16 scandium vacancies, each with its maximum gap near the Fermi level and maximum atomic spin moment. The numbers come from my r2SCAN calculations in VASP.

| crystal | crystal structure | defect | max. gap near the Fermi level (eV) | max. spin moment of an atom (μB) |
|---|---|---|---|---|
| Sc3GaO6 | R-3 | Sc vacancy (site 1 of 2), cell of 39 atoms | 4.405 | 0.3 |
| YScAlInN4 | P2/m | Sc vacancy, cell of 31 atoms | 1.486 | 0.3 |
| Y2ScAlO6 | R-3 | Sc vacancy, cell of 39 atoms | 4.620 | 0.3 |
| YSc4N5 | C2/m | Sc vacancy (site 2 of 2), cell of 49 atoms | 0.732 | 0.3 |
| ScAlInN3 | P-3m1 | Sc vacancy, cell of 47 atoms | 1.481 | 0.4 |
| ScAlN2 | Cm | Sc vacancy (site 2 of 3), cell of 35 atoms | 1.209 | 0.4 |
| LaScAl2O6 | Imm2 | Sc vacancy, cell of 39 atoms | 3.865 | 0.5 |
| Y2Sc4O9 | R3 | Sc vacancy (5-fold site), cell of 59 atoms | 2.898 | 0.5 |
| Sc3Ga2InN6 | Cm | Sc vacancy (site 2 of 3), cell of 23 atoms | 1.383 | 0.5 |
| ScHfTaO6 | P4_2nm | Sc vacancy, cell of 35 atoms | 3.132 | 0.5 |
| Sc2CdO4 | spinel | Sc vacancy, cell of 27 atoms | 2.587 | 0.5 |
| ScInN2 | Cm | Sc vacancy (site 2 of 3), cell of 35 atoms | 0.775 | 0.5 |
| ScGaN2 | P3m1 | Sc vacancy, cell of 35 atoms | 0.768 | 0.6 |
| Sc2GaInO6 | R3 | Sc vacancy (site 1 of 2), cell of 39 atoms | 3.055 | 0.6 |
| ScInO3 | R3m | Sc vacancy, cell of 34 atoms | 1.630 | 0.7 |
| SrSc2O4 | Cmcm | Sc vacancy, cell of 41 atoms | 2.475 | 0.7 |

- I find no clear relation between the maximum atomic spin moment and the maximum gap near the Fermi level in this table.
- The maximum gap near the Fermi level is largest for the Sc vacancy in Y2ScAlO6, with 4.620 eV, and smallest for the Sc vacancy in YSc4N5, with 0.732 eV.
- Averaged over the 9 crystals that contain oxygen, the maximum gap near the Fermi level is 3.185 eV. For the others it is 1.119 eV.